Results: lattice parameter b, band gap and lattice parameter c of crystals of space group Pmc2_1 that contain selenium

The values of lattice parameter b, band gap and lattice parameter c shown here for 6 crystals of space group Pmc2_1 that contain selenium come from LDA calculations carried out in CP2K 2026.2. The band gaps here come from LDA, which usually gives smaller values than experiment.

```
crystal  b (Å)  band gap (eV)  c (Å)
Fe2SeS    5.91          0.000  5.162
Ti2SeS    5.98          0.000  6.215
MnNiSeS   5.54          0.000  6.492
MgZnSe2   7.06          1.681  6.665
ZnCdSe2   7.14          0.703  6.739
Ge2SeS    5.67          0.377  7.776
```

Broadly speaking, crystals whose band gap is larger mostly have a larger lattice parameter c too. Comparing MgZnSe2 and Ge2SeS shows an exception. The band gap is larger for MgZnSe2 (1.681 eV) than for Ge2SeS (0.377 eV). The lattice parameter c, however, is smaller for MgZnSe2 (6.665 Å) than for Ge2SeS (7.776 Å). Of all the entries, Ge2SeS comes out with the largest lattice parameter c (7.776 Å) and Fe2SeS with the smallest lattice parameter c (5.162 Å).